Surface energy and mean nearest-neighbour distance for a set of films with (0001) faces

For 12 films with (0001) faces, the surface energy and mean nearest-neighbour distance below were computed with MEAM using LAMMPS 22 Jul 2025.

```
crystal         crystal structure    film  surface energy (J/m²)  mean nearest-neighbour distance (Å)
Ir(0001)                      hcp  20.0 Å                   2.75                                2.711
Rh(0001)                      hcp  15.2 Å                   2.53                                2.682
Fe2Ni(0001)             CdI2 type  12.1 Å                   2.29                                2.412
Ti(0001)                      hcp  20.9 Å                   2.14                                2.898
Co(0001)                      hcp  14.1 Å                   2.10                                2.471
MnFe2(0001)             CdI2 type   7.3 Å                   2.08                                2.408
TiPd3(0001)              P6_3/mmc   6.8 Å                   2.02                                2.741
MnFe2Ni9(0001)              P-3m1   6.1 Å                   1.82                                2.480
CoNi3(0001)              P6_3/mmc   6.0 Å                   1.61                                2.464
Ni(0001)                      hcp  10.2 Å                   1.60                                2.486
Ag(0001)                 P6_3/mmc   4.7 Å                   0.82                                2.798
Li(0001)                      hcp   7.6 Å                   0.37                                3.020
```

No clear link between mean nearest-neighbour distance and surface energy appears in these values. At the extremes of surface energy stand Ir(0001) with 2.75 J/m² and Li(0001) with 0.37 J/m².